### Point defects in crystals that contain aluminium and their calculated distance to the site's neighbours and change in volume per atom

Calculations with SevenNet-l3i5 in SevenNet 0.13.0 yielded the distance to the site's neighbours and change in volume per atom of 15 point defects in crystals that contain aluminium, which are listed below.

| crystal | crystal structure | defect | mean distance to neighbours (Å) | change in volume (%) |
|---|---|---|---|---|
| AlInSbAs | R3m | 25% Si | 2.7700 | -0.844 |
| Cs2Al2As2O7 | Imm2 | F-doped, cell of 26 atoms | 1.8524 | 1.606 |
| AlGa4InAs6 | P3m1 | 16.7% S | 2.4882 | -0.539 |
| Al2InAsP2 | P3m1 | 25% Cd | 2.5679 | -0.657 |
| AlIn3S6 | R3 | Pb-doped, cell of 40 atoms | 2.7984 | 3.442 |
| Al2Ir | P4/mmm | Ni-doped, cell of 24 atoms | 2.5618 | -1.541 |
| AlCu | NiAs type | 25% Au | 2.8264 | 8.003 |
| AlP | zinc blende | Ga-doped, cell of 32 atoms | 2.3975 | -0.012 |
| YAlO3 | R32 | 12.5% Ti | 2.0604 | -1.962 |
| ZrAl3 | I4/mmm | 25% Ta | 2.8681 | -2.160 |
| Al2Co | CdI2 type | 12.5% Ga | 2.5016 | 0.708 |
| Ca4AlBi | P4mm | Na-doped, cell of 24 atoms | 3.5318 | 0.602 |
| Al3Ga2InN6 | P3m1 | Sn-doped, cell of 36 atoms | 2.1124 | 2.313 |
| TiAl | C2/m | Nb-doped, cell of 36 atoms | 2.8722 | 0.144 |
| AlNi | P4/mmm | 25% Fe, −1% biaxial strain in the (001) plane | 2.4930 | -0.506 |

Among the crystals considered, Na-doped Ca4AlBi has the largest distance to the site's neighbours (3.5318 Å) and F-doped Cs2Al2As2O7 the smallest (1.8524 Å). A comparison of the change in volume per atom with the distance to the site's neighbours reveals no clear trend for the crystals listed.